# Crystals of four elements: effective electron mass and minimum direct gap

This table holds calculated effective electron mass and minimum direct gap for 6 crystals of four elements. The method is PW91, and the program is SIESTA 5.4.2. Before these calculations, the structures had been relaxed with LDA. Mean atomic mass is given for reference. It is determined by the formula, not computed.

```
crystal             electron mass (mₑ)  minimum direct gap (eV)  mean atomic mass (u)
Zn5CdSe3S3 (Cm)                   0.14                     1.46                    64
ZrTi2Pb3O9 (P4mm)                 0.78                     1.89                    64
SrCaHf2O6 (P4/mmm)                0.47                     3.82                    58
SrCaZr2O6 (P4/mmm)                0.48                     3.41                    41
SrCaTi2O6 (P4/mmm)                0.52                     2.04                    32
ScGa2PO7 (Cm)                     0.47                     4.20                    30
```

Sorting by minimum direct gap does not bring the effective electron mass into any clear order. The effective electron mass ranges from 0.14 mₑ for Zn5CdSe3S3 up to 0.78 mₑ for ZrTi2Pb3O9. In SrCaTi2O6 0.52 mₑ, SrCaZr2O6 0.48 mₑ, SrCaHf2O6 0.47 mₑ, one element moves down its group and the effective electron mass decreases step by step.